The table below lists the formation energy, maximum zone-centre phonon frequency without LO shift and minimum optical phonon frequency of 13 crystals that contain hydrogen, all calculated with PET-OMat-S+D3(BJ) in UPET.

| crystal | structure | formation energy (eV/atom) | max. phonon at Γ, no LO shift (cm⁻¹) | min. optical phonon at Γ (cm⁻¹) |
|---|---|---|---|---|
| Na5PH2 | P4/mmm | -0.2025 | 781 | 105 |
| K5PH2 | P4/mmm | -0.1772 | 715 | 58 |
| SrGaGeH | P3m1 | -0.5364 | 1157 | 125 |
| CsNaMnH6 | F-43m | -0.0483 | 1715 | -269 |
| NiH12C12N2Cl4 | P-1 | -0.2585 | 3177 | 68 |
| Na3HI2 | P4/mmm | -0.9755 | 895 | -149 |
| Rb3HI2 | P4/mmm | -1.1300 | 555 | -44 |
| SrLiTiH6 | F-43m | -0.2350 | 1565 | 161 |
| Sr2CaGa3Ge3H3 | R3 | -0.5193 | 1171 | 93 |
| Rb5PH2 | P4/mmm | -0.1260 | 652 | 29 |
| SrReH9 | P6_3/mmc | -0.3182 | 2145 | 62 |
| K3HI2 | P4/mmm | -1.1310 | 632 | -83 |
| Li6HS2Br | C2 | -1.1827 | 1184 | -68 |

As for maximum zone-centre phonon frequency without LO shift and minimum optical phonon frequency, the table gives no sign that one tracks the other. For maximum zone-centre phonon frequency without LO shift, the 3 crystals that contain iodine average 694 cm⁻¹, against 1426 cm⁻¹ for the others.

In the series Na5PH2 781 cm⁻¹, K5PH2 715 cm⁻¹, Rb5PH2 652 cm⁻¹, only one element changes, moving down its group, and the maximum zone-centre phonon frequency without LO shift drops every time. NiH12C12N2Cl4 tops the list for maximum zone-centre phonon frequency without LO shift with 3177 cm⁻¹, while Rb3HI2 comes last with 555 cm⁻¹.

Reading the table requires one convention: a negative phonon frequency represents an imaginary frequency. Such a frequency means this form of the structure is not stable.